This table contains 8 crystals that contain aluminium together with their elastic constant C33, transverse speed of sound, shear modulus and formation energy, each calculated with SevenNet-l3i5 as implemented in SevenNet.

```
crystal               C33 (GPa)  transverse speed of sound (km/s)  shear modulus (GPa)  formation energy (eV/atom)
AlInO3 (R32)              277.1                              3.80                   84                      −2.200
LuAlGa2O6 (R3)            261.6                              3.30                   75                      −2.530
AlInO3 (R3c)              238.8                              3.92                   92                      −2.233
YAlO3 (R3)                209.8                              3.95                   68                      −3.122
YAlIn2O6 (R3)             183.3                              3.35                   67                      −2.350
Al3GaS6 (R-3)             113.9                              3.33                   34                      −0.896
Mn2AlInCd2Cu2 (P4mm)      101.7                              1.82                   26                       0.054
Al2SbAs (P3m1)             98.1                              2.45                   23                      −0.295
```

Mn2AlInCd2Cu2 has the highest formation energy of all entries, 0.054 eV/atom, while YAlO3 has the lowest formation energy, −3.122 eV/atom. In general, the transverse speed of sound is lower where the formation energy is higher. Although the formation energy of AlInO3 (R32) (−2.200 eV/atom) is higher than that of LuAlGa2O6 (−2.530 eV/atom), the transverse speed of sound of AlInO3 (R32) (3.80 km/s) is higher than that of LuAlGa2O6 (3.30 km/s).